# Crystals of space group P-3m1: calculated volume per atom and density

The volume per atom and density in this table belong to 14 crystals of space group P-3m1 and result from calculations with PBEsol in VASP 6.6.1. The formula alone fixes the mean atomic mass, so this column does not come from the calculations.

| crystal | volume per atom (Å³) | mean atomic mass (u) | density (g/cm³) |
|---|---|---|---|
| Rb | 86.50 | 85.47 | 1.64 |
| Bi2Te3 | 33.88 | 160.15 | 7.85 |
| La2ScAs3 | 25.48 | 91.26 | 5.95 |
| TiTaTe4 | 25.37 | 123.20 | 8.06 |
| Na2AgBr3 | 24.94 | 65.59 | 4.37 |
| Cs2TlF3 | 24.46 | 87.87 | 5.96 |
| Mg | 23.24 | 24.30 | 1.74 |
| Ge | 22.90 | 72.63 | 5.27 |
| MoS2 | 17.45 | 53.36 | 5.08 |
| Ti2Al | 16.17 | 40.91 | 4.20 |
| ScTaN | 13.77 | 79.97 | 9.64 |
| MgAl2C2 | 11.38 | 20.46 | 2.98 |
| BeCd2O3 | 10.58 | 46.97 | 7.37 |
| Lu2MgH6 | 9.25 | 42.25 | 7.58 |

The volume per atom ranges from 9.25 Å³ for Lu2MgH6 up to 86.50 Å³ for Rb. You can see a tendency for the mean atomic mass to be higher where the volume per atom is larger.

Mg and ScTaN go against the tendency. The volume per atom of Mg is larger (23.24 Å³, compared with 13.77 Å³), and still its mean atomic mass is lower: 24.30 u compared with 79.97 u. TiTaTe4 (25.37 Å³) and Na2AgBr3 (24.94 Å³) hardly differ in volume per atom. Their mean atomic mass values, 123.20 u and 65.59 u, differ clearly.